Calculated bulk modulus, density and mean nearest-neighbour distance of crystals that contain cobalt

Below are 11 crystals that contain cobalt with their bulk modulus, density and mean nearest-neighbour distance, calculated with PBE using the unnamed code. The mean atomic mass is not a calculated result. It follows from the formula.

| crystal | structure | mean atomic mass (u) | bulk modulus (GPa) | density (g/cm³) | mean nearest-neighbour distance (Å) |
|---|---|---|---|---|---|
| TaNbCoRu5 | Immm | 104.8 | 266.5 | 12.097 | 2.7289 |
| TaCo3 | Cu3Au type | 89.4 | 247.8 | 12.363 | 2.5707 |
| Co6MoSi6 | P6/mmm | 47.5 | 218.7 | 6.782 | 2.3629 |
| Co5Rh | Pmm2 | 66.3 | 210.9 | 9.513 | 2.4907 |
| TaAlCo2 | P4/mmm | 81.4 | 200.0 | 10.482 | 2.5278 |
| MnCo | CsCl type | 56.9 | 197.7 | 8.142 | 2.4708 |
| NbCo | CsCl type | 75.9 | 193.3 | 8.598 | 2.6706 |
| Fe3Co2Ni | P-3m1 | 57.3 | 183.6 | 8.252 | 2.4569 |
| Ti2CoNiO6 | R3 | 30.9 | 178.8 | 4.978 | 1.9157 |
| CoPtSi4 | R-3m | 61.1 | 161.3 | 6.989 | 2.3413 |
| CoNi3Si8 | Pm-3m | 38.3 | 151.5 | 4.825 | 2.3296 |

On the whole, the density and the mean atomic mass rise together, though not in every case. TaCo3 and TaNbCoRu5 are an exception. TaCo3 has a higher density than TaNbCoRu5 (12.363 g/cm³ and 12.097 g/cm³), but a lower mean atomic mass (89.4 u and 104.8 u).